Crystals that contain gallium: band gap and density

Calculated band gap and density for 12 crystals that contain gallium are given in the table. The calculations used r2SCAN as implemented in VASP.

```
crystal            band gap (eV)  density (g/cm³)
Al2Ga6AsP7 (P3m1)            1.6            3.851
Ti4Al3Ga (Cmmm)              0.0            4.470
GaH3NF3 (Aem2)               6.3            3.336
MnCr3Ga2 (Amm2)              0.0            8.085
Al4GaSb3P2 (Imm2)            1.0            3.935
Ga2PN (P-3m1)                0.0            5.872
GaCuHg2Se3S (Cm)             0.0            6.770
GaRe3 (Pm-3n)                0.0           17.892
ScZr5GaTe2 (Amm2)            0.0            6.981
AlGa2As2P (P3m1)             1.5            4.379
Ga2In2As3P (R3m)             0.4            5.201
Al3GaB2N6 (P31m)             4.5            3.975
```

As a rule, though not without exceptions, a larger band gap goes together with a lower density in this table. This does not hold for AlGa2As2P and Al4GaSb3P2. Although the band gap of AlGa2As2P is larger (1.5 eV compared with 1.0 eV), its density is higher (4.379 g/cm³ compared with 3.935 g/cm³). Of the crystals listed, 5 contain aluminium. Their mean density is 4.122 g/cm³, while the others have a mean of 7.734 g/cm³. At the upper end of the density values is GaRe3 with 17.892 g/cm³. At the lower end is GaH3NF3 with 3.336 g/cm³.